A comparison of distance to the site's neighbours and change in volume per atom in silver-doped crystals

For this report, 14 silver-doped crystals were studied. Their distance to the site's neighbours and change in volume per atom, as calculated with EAM in LAMMPS 22 Jul 2025, are shown in the table.

```
crystal	crystal structure	defect	mean distance to neighbours (Å)	change in volume (%)
Mg7Ti	P-6m2	Ag-doped, cell of 24 atoms	3.0859	-1.2
Mg2Al5	I4/mmm	Ag-doped, cell of 35 atoms	2.9712	-1.0
FeCoNiPt	Pmmm	Ag-doped, cell of 32 atoms	2.6393	1.8
Ni5Pd	C2/m	Ag-doped, cell of 36 atoms	2.6270	1.8
AuPd	R-3m	Ag-doped, cell of 32 atoms	2.8279	-0.1
AuPt7	Fm-3m	Ag-doped, cell of 32 atoms	2.8050	0.0
AlPt	P2_13	Ag-doped, cell of 32 atoms	2.6888	0.5
Au	bcc	Ag-doped, cell of 32 atoms	2.8426	-0.1
PtMo3	Pm-3n	Ag-doped, cell of 32 atoms	2.8347	0.3
Al2Pt	antifluorite	Ag-doped, cell of 24 atoms	2.6092	1.5
NiCu	P4/mmm	Ag-doped, cell of 32 atoms	2.5978	2.2
TiPt3	Cu3Au type	Ag-doped, cell of 32 atoms	2.8164	0.2
W	bcc	Ag-doped, cell of 32 atoms	2.7610	0.7
CuAu	P4/mmm	Ag-doped, cell of 32 atoms	2.7873	1.4
```

Of the crystals in the table, Ag-doped NiCu has the largest change in volume per atom, at 2.2 %, and Ag-doped Mg7Ti has the smallest change in volume per atom, at -1.2 %. When the crystals are compared, those with a larger change in volume per atom usually show a smaller distance to the site's neighbours, though there may be exceptions. Ag-doped PtMo3 and Ag-doped AuPt7 go against this tendency. Ag-doped PtMo3 has the larger change in volume per atom of the two (0.3 % against 0.0 %), but its distance to the site's neighbours (2.8347 Å) is larger than that of Ag-doped AuPt7 (2.8050 Å).